# Screening results: elastic constant C44, shear modulus and volume per atom for crystals that contain iron

Using VASP with PBEsol, we computed the elastic constant C44, shear modulus and volume per atom for a set of 11 crystals that contain iron, listed in the table that follows. The column with the mean atomic mass needs no calculation, since it follows from the chemical formula.

```
crystal              C44 (GPa)  mean atomic mass (u)  shear modulus (GPa)  volume per atom (Å³)
GaFeCo2 (Heusler)       147.97                    61                 97.5                  11.2
TiAlFeCo (F-43m)        131.80                    47                133.6                  11.8
FeRu2Pb (Heusler)        91.48                   116                 74.3                  15.2
Fe3PdN (Pm-3m)           88.96                    58                 98.3                  11.0
ZrFe2 (cubic Laves)      84.62                    68                 70.5                  13.8
ScFe2 (cubic Laves)      81.61                    52                 70.2                  13.3
SrFe2P2 (I4/mmm)         62.06                    52                 64.6                  15.9
Ca2FeH6 (Fm-3m)          41.69                    16                 47.1                   9.2
Sr2FeH6 (Fm-3m)          30.04                    26                 35.2                  11.0
Ti2Fe (I4/mcm)           23.11                    51                 22.9                  14.4
FeCoO2 (P4/mmm)           8.54                    37                 15.9                   9.4
```

- TiAlFeCo stands out with the highest shear modulus in the table (133.6 GPa), and FeCoO2 has the lowest shear modulus (15.9 GPa).
- The shear modulus and the elastic constant C44 follow each other fairly well. A higher shear modulus usually means a higher elastic constant C44.
- Not every crystal fits, though. TiAlFeCo has a shear modulus of 133.6 GPa against 97.5 GPa for GaFeCo2, but its elastic constant C44, at 131.80 GPa, is lower than the 147.97 GPa of GaFeCo2.
- The shear modulus hardly separates GaFeCo2 from Fe3PdN (97.5 GPa against 98.3 GPa), while the elastic constant C44 does, at 147.97 GPa and 88.96 GPa.